### Calculated refractive index and band gap for crystals that contain calcium

We ran PBEsol calculations in the unnamed plane-wave code for 11 crystals that contain calcium. The table shows the resulting refractive index and band gap.

```
crystal     structure  long-wavelength refractive index  band gap (eV)
CaCl2            Pnma                              1.87          4.985
Ca3PbF8         Pm-3m                              1.62          4.946
Ca3NbVO8           Cm                              1.96          3.544
CaV2O6           C2/m                              1.97          2.835
BaCaO4           Cmmm                              1.91          2.383
Ba2Sr2CaO5         Cm                              2.02          2.332
SrCaTi2O6       I-42m                              2.51          2.236
Ca4LiB3N6       Im-3m                              2.13          2.180
CaMg3C8          Immm                              2.04          1.787
BaCaTi2O6        P4mm                              2.48          1.779
Cs2Ca2AsP        P4mm                              2.48          1.576
```

As a rule, a larger band gap comes with a lower refractive index. There may be exceptions. The trend is not strict. For SrCaTi2O6 the band gap is 2.236 eV, for CaMg3C8 it is 1.787 eV. So SrCaTi2O6 has the larger band gap. But the refractive index of SrCaTi2O6 (2.51) is higher than that of CaMg3C8 (2.04).